# Crystals that contain arsenic: band gaps

Calculated values of the band gaps for 9 crystals that contain arsenic are collected in the table. The calculations used PBE+D3(BJ) in Quantum ESPRESSO. Structures were not relaxed with the method used here but earlier, with PBE. The mean atomic mass follows from the chemical formula alone and did not need any calculation.

| crystal | structure | band gap (eV) | mean atomic mass (u) |
|---|---|---|---|
| In4As3P | P-43m | 0.000 | 89.38 |
| GaIn3As4 | R3m | 0.000 | 89.23 |
| Ga2SbAs | R3m | 0.000 | 84.03 |
| In2AsP | R3m | 0.000 | 83.88 |
| AlIn2AsP2 | Cm | 0.619 | 65.58 |
| K2AgAs | Cmcm | 1.064 | 65.25 |
| K4Ag2AsP | Amm2 | 1.182 | 59.75 |
| SiSbAsO7 | P6_3 | 2.188 | 33.68 |
| CaAs2O6 | P-31m | 3.281 | 31.77 |

Splitting the table, the 4 crystals that contain indium give a mean band gap of 0.155 eV and the remaining ones 1.543 eV. On the whole, the mean atomic mass is lower where the band gap is larger.

Whether each of these crystals can be made is not shown by calculations of this kind, and a few of them exist only on paper.